Listed: 13 crystals of three elements, with their mean nearest-neighbour distance, Poisson's ratio and shear modulus from rigid-ion Morse calculations in LAMMPS.

```
crystal           mean nearest-neighbour distance (Å)  Poisson's ratio  shear modulus (GPa)
Zn2GeO4 (I-42d)                                1.7892            0.361                 39.8
ZrGe2O6 (P-31m)                                1.9045            0.262                150.5
Li8SnO6 (P6_3cm)                               1.9464            0.403                 21.3
MgCo2O3 (Imm2)                                 1.9834            0.377                 32.0
Mg4Zn3O7 (C2/m)                                2.0955            0.251                105.7
MgZnO2 (R-3m)                                  2.0968            0.251                106.7
MgNi3O4 (Pm-3m)                                2.1009            0.250                111.8
Mg3ZnO4 (Cmmm)                                 2.1057            0.251                103.6
MnZn3O4 (Pm-3m)                                2.1194            0.251                100.4
Ba2Sn3O8 (C2/m)                                2.1297            0.331                 34.0
ZrTiO4 (R-3m)                                  2.1356            0.331                 99.0
Sr3MgO4 (P4/mmm)                               2.3547            0.267                 45.7
Sr3Ca2O5 (C2/m)                                2.4575            0.268                 49.1
```

Range of the Poisson's ratio: from 0.250 for MgNi3O4 to 0.403 for Li8SnO6. The shear modulus tends to be lower where the Poisson's ratio is higher. Counterexample: ZrGe2O6 and Mg4Zn3O7. Poisson's ratio: 0.262 and 0.251. Shear modulus: 150.5 GPa and 105.7 GPa. So ZrGe2O6 has the higher Poisson's ratio and yet the higher shear modulus. ZrGe2O6 and Sr3MgO4: Poisson's ratio 0.262 and 0.267, shear modulus 150.5 GPa and 45.7 GPa. Almost equal in the one, clearly apart in the other.